For 13 point defects in crystals that contain silicon, gap between filled and empty levels and outward shift of the neighbours were computed. The method was LDA, and the program was CP2K. The table shows the results.

| crystal | crystal structure | defect | gap between filled and empty levels (eV) | mean outward shift of neighbours (Å) |
|---|---|---|---|---|
| SiGe | C2/m | Si vacancy, −1% biaxial strain in the (11-20) plane, cell of 35 atoms | 0.000 | −0.2 |
| Si2Ge | P3m1 | Si vacancy (site 3 of 8), cell of 35 atoms | 0.000 | −0.3 |
| SiGe3 | P3m1 | Ge vacancy (site 6 of 6), cell of 31 atoms | 0.000 | −0.3 |
| Si4Ge3Sn | Pmm2 | Ge vacancy (next to 2 Ge and 2 Sn), cell of 31 atoms | 0.000 | −0.4 |
| SiSnS4 | P-4m2 | S vacancy (next to 2 Sn), cell of 23 atoms | 0.000 | −0.2 |
| Si2Ge3Sn | I-4m2 | Si vacancy, +1% biaxial strain in the (001) plane, cell of 53 atoms | 0.000 | −0.2 |
| Si3Sn | P-4m2 | Sn-on-Si antisite (next to 4 Si), cell of 32 atoms | 0.287 | 0.2 |
| Si3Ge | P3m1 | Si-on-Ge antisite, cell of 36 atoms | 0.341 | 0.0 |
| SiGe9 | I-4 | Ge-on-Si antisite, cell of 40 atoms | 0.375 | 0.0 |
| SiC | P6_3mc | Si vacancy (site 3 of 3), cell of 47 atoms | 0.424 | 0.2 |
| Si6Ge7Sn | R3 | Sn-on-Si antisite (site 1 of 2), cell of 28 atoms | 0.510 | 0.2 |
| Si3Ge3N8 | R-3m | Ge-on-Si antisite (4-fold site), cell of 28 atoms | 1.938 | 0.1 |
| CaTiSiO5 | C2/c | Ti-on-Si antisite, cell of 32 atoms | 3.163 | 0.2 |

Where the outward shift of the neighbours is larger, the gap between filled and empty levels is mostly larger too. The Sn-on-Si antisite in Si3Sn does not follow this. Its outward shift of the neighbours is larger than that of the Ge-on-Si antisite in Si3Ge3N8, 0.2 Å against 0.1 Å. Yet its gap between filled and empty levels is smaller: 0.287 eV against 1.938 eV.